Results for crystals that contain tellurium: effective hole mass and effective electron mass

Entries: 7 crystals that contain tellurium. Columns: effective hole mass and effective electron mass, as calculated with MS1 in VASP.

| crystal | structure | hole mass (mₑ) | electron mass (mₑ) |
|---|---|---|---|
| SrAg2Te2 | P-3m1 | 0.217 | 0.117 |
| MgGa2Te2Se2 | C2 | 0.353 | 0.210 |
| Zn2Be3CdTe3Se3 | P31m | 0.353 | 0.169 |
| MgGa2TeSe3 | P1 | 0.440 | 0.212 |
| AlGa3Te2S4 | Cm | 1.827 | 0.452 |
| Al3GaTe2S4 | Cm | 1.845 | 0.427 |
| Al2TeS2 | I4_1md | 1.888 | 0.549 |

Of all entries, Al2TeS2 has the largest effective electron mass at 0.549 mₑ, while SrAg2Te2 has the smallest at 0.117 mₑ. As a rule, though not without exceptions, a crystal with a larger effective electron mass also has a larger effective hole mass. AlGa3Te2S4 and Al3GaTe2S4 run against this: AlGa3Te2S4 has the larger effective electron mass (0.452 mₑ against 0.427 mₑ), yet its effective hole mass is smaller, 1.827 mₑ against 1.845 mₑ.